### Calculated volume per atom, effective electron mass and formation energy for crystals that contain arsenic

The table below lists the volume per atom, effective electron mass and formation energy of 10 crystals that contain arsenic, which I calculated with PBE+D3(BJ) in VASP.

```
crystal       structure  volume per atom (Å³)  electron mass (mₑ)  formation energy (eV/atom)
Si3As2O9         P6_3/m                 13.49                1.61                      −2.225
Bi3As5O12            P1                 16.42                1.40                      −1.220
As5P3O12             P1                 14.99                1.13                      −1.358
CuAsCl4            C2/m                 22.88                0.70                      −0.564
As2CO5             Imm2                 11.63                0.49                      −0.903
CuBiAsCl           P3m1                 26.70                0.42                      −0.180
SbAs7S12             Pm                 21.12                0.36                      −0.221
ZnCdAsPS6            P1                 20.99                0.28                      −0.399
AlB7As8            Imm2                 18.38                0.20                       0.539
Al4Ga2Sb3As3         Pm                 25.86                0.06                      −0.190
```

In terms of formation energy, AlB7As8 was at the top with 0.539 eV/atom and Si3As2O9 at the bottom with −2.225 eV/atom. There was a general tendency for a larger effective electron mass to go with a lower formation energy. This did not hold for CuBiAsCl compared with ZnCdAsPS6. With a larger effective electron mass of 0.42 mₑ against 0.28 mₑ, CuBiAsCl still had a higher formation energy, −0.180 eV/atom against −0.399 eV/atom. Averaged over the 4 crystals that contain oxygen, the formation energy was −1.427 eV/atom. For the others the mean was −0.169 eV/atom.